We report the formation energy, elastic constant C12 and elastic constant C11 of 9 crystals that contain nitrogen, calculated at the PET-OMat-S level with UPET 0.3.1. Not all of these crystals are known to be makeable, since calculations of this kind cannot show that, and some exist only on paper.

<table>
<tr><th>crystal</th><th>structure</th><th>formation energy (eV/atom)</th><th>C12 (GPa)</th><th>C11 (GPa)</th></tr>
<tr><td>Ti7C3N4</td><td>I4mm</td><td>-1.417</td><td>160.61</td><td>477</td></tr>
<tr><td>Ti2NbN3</td><td>I4/mmm</td><td>-1.480</td><td>227.87</td><td>446</td></tr>
<tr><td>Al3InN4</td><td>P4/mmm</td><td>-0.711</td><td>38.62</td><td>439</td></tr>
<tr><td>TiMoN</td><td>R3m</td><td>-0.824</td><td>124.95</td><td>344</td></tr>
<tr><td>V3Ga2Co3N2</td><td>P-4m2</td><td>-0.431</td><td>112.00</td><td>336</td></tr>
<tr><td>NbVSiN</td><td>R3m</td><td>-0.630</td><td>136.74</td><td>203</td></tr>
<tr><td>LaInN2</td><td>P4/mmm</td><td>-0.447</td><td>57.48</td><td>194</td></tr>
<tr><td>NaVCuN2</td><td>P-4m2</td><td>-0.292</td><td>94.76</td><td>173</td></tr>
<tr><td>Sn2PN</td><td>R-3m</td><td>0.350</td><td>76.05</td><td>146</td></tr>
</table>

Sn2PN shows the highest formation energy in the table, at 0.350 eV/atom, while Ti2NbN3 shows the lowest, at -1.480 eV/atom. As a general tendency, the formation energy is lower in crystals whose elastic constant C11 is higher. Compare Ti7C3N4 and Ti2NbN3: the elastic constant C11 is higher for Ti7C3N4 (477 GPa against 446 GPa), while the formation energy of Ti7C3N4 is higher (-1.417 eV/atom against -1.480 eV/atom). The mean formation energy comes to -1.240 eV/atom across the 3 crystals that contain titanium, and to -0.360 eV/atom across the others.